# Computed substitution energy and distance to the site's neighbours of point defects in crystals that contain bromine

The table below lists substitution energy and distance to the site's neighbours for 14 point defects in crystals that contain bromine, all calculated with MACE-MPA-0 in MACE.

```
crystal,crystal structure,defect,substitution energy (eV),mean distance to neighbours (Å)
YBi2BrO4,P4/mmm,"I-doped, cell of 32 atoms",0.617,3.744
Th2BrN2Cl,P2_1/m,"Se-doped, cell of 24 atoms",0.896,3.567
RbSn2AsBr2,P-6m2,"Te-doped, cell of 24 atoms",1.154,3.365
NaBr,rock salt,"Te-doped, cell of 32 atoms",2.905,3.060
Mg3Br4F2,I4/mmm,"I-doped, cell of 36 atoms",0.765,2.901
Y2C2IBr,–,"Cl-doped, sheet, cell of 24 atoms",-0.420,2.845
Ca2Br3Cl,Pm,"Cu-doped, cell of 24 atoms",5.647,2.723
Ge4P2BrCl,–,"Te-doped, sheet, cell of 32 atoms",0.970,2.675
Y2CBrN3,Cmmm,"S-doped, cell of 28 atoms",0.651,2.588
Ge2PBr,–,"Si-doped, sheet, cell of 32 atoms",0.399,2.474
SrLi4S2Br2,P4/mmm,"Ag-doped, cell of 36 atoms",1.549,2.399
Y3SiBrN4,P-43m,"Hf-doped, cell of 36 atoms",0.429,2.360
WSBr,F-43m,"V-doped, cell of 24 atoms",-1.510,2.356
KZn2BBr2O3,R32,"S-doped, cell of 36 atoms",3.134,1.866
```

For these crystals, the distance to the site's neighbours does not follow the substitution energy in any consistent way. At one end of the distance to the site's neighbours range we find I-doped YBi2BrO4 with 3.744 Å, and at the other end S-doped KZn2BBr2O3 with 1.866 Å. A note on conventions: the defects are neutral, and atoms are exchanged with the pure elements.